Volume per atom and density of crystals that contain germanium

Here is a table of 6 crystals that contain germanium with their volume per atom and density, all calculated with PBEsol in the unnamed plane-wave code.

```
crystal	structure	volume per atom (Å³)	density (g/cm³)
GaGeSbTe4	I-4m2	28.5	6.46
FeCoRuGe	R-3m	12.2	9.81
SrCoGe2O6	C2/c	12.4	5.21
Sr2CrGeO6	P-3m1	12.4	5.31
TiGeO4	P6_3	21.4	2.38
Pd3PtGe2Sn2	Pm	17.5	10.66
```

Comparing the volume per atom with the density across the table, no obvious trend shows up. For reference, the density follows from two numbers: the mean atomic mass in u and the volume per atom in Å³. Divide the first by the second and multiply by 1.6605, and you have the density in g/cm³. A similar volume per atom does not mean a similar density. FeCoRuGe has 12.2 Å³ and Sr2CrGeO6 has 12.4 Å³, yet the densities are 9.81 g/cm³ and 5.31 g/cm³. Pd3PtGe2Sn2 has the highest density, at 10.66 g/cm³, while TiGeO4 has the lowest, at 2.38 g/cm³. If you take only the 3 crystals that contain oxygen, their mean density is 4.30 g/cm³. For the others it is 8.98 g/cm³.

Some of these crystals exist only on paper, and calculations like these do not show whether all of them can be made.